# Calculated density, band gap and mean nearest-neighbour distance for crystals of space group Pmmm that contain fluorine

Using SIESTA 5.4.2 with PBE, the density, band gap and mean nearest-neighbour distance were calculated for 6 crystals of space group Pmmm that contain fluorine. The table shows the results.

```
crystal     density (g/cm³)  band gap (eV)  mean nearest-neighbour distance (Å)
Hf2Pb2N3F3             9.53          0.000                                 2.27
Sn2BrNF4               3.77          0.000                                 2.20
Sn2NClF4               3.51          0.000                                 2.16
KAlAgF5                3.56          3.228                                 2.07
Mg3CdF8                3.63          4.768                                 2.06
TaNbO4F2               5.03          1.026                                 1.97
```

- Splitting the table, the 3 crystals that contain nitrogen give a mean band gap of 0.000 eV and the remaining ones 3.007 eV.
- In most cases, a crystal with a larger band gap has a smaller mean nearest-neighbour distance.
- Compare KAlAgF5 with TaNbO4F2. The band gap of KAlAgF5 is larger (3.228 eV against 1.026 eV), while its mean nearest-neighbour distance is larger (2.07 Å against 1.97 Å).

Keep in mind that PBE usually gives band gaps smaller than those measured.